The table below lists the pair interaction energy and gap between filled and empty levels of 6 point defects in crystals that contain magnesium, all calculated with r2SCAN in the unnamed code.

```
crystal,crystal structure,defect,"pair interaction energy, negative for attraction (eV)",gap between filled and empty levels (eV)
MgSiO3,Pnma,"middle pair of Se dopants, cell of 40 atoms",-4.09,3.26
MgCN2,R-3m,"middle pair of Ge dopants, cell of 64 atoms",-2.47,1.47
MgGeN2,Pna2_1,"middle pair of S dopants, cell of 32 atoms",-1.60,0.92
MgC2,rutile,"close pair of Be dopants, cell of 48 atoms",-0.54,2.87
Mg2GeO4,spinel,"close pair of Cd dopants, cell of 56 atoms",-0.10,3.35
MgSe,zinc blende,"close pair of Mn dopants, cell of 54 atoms",0.01,2.60
```

The pair interaction energy is highest for MgSe (close pair of Mn dopants), at 0.01 eV, and lowest for MgSiO3 (middle pair of Se dopants), at -4.09 eV. In this table the pair interaction energy and the gap between filled and empty levels show no clear relation to each other.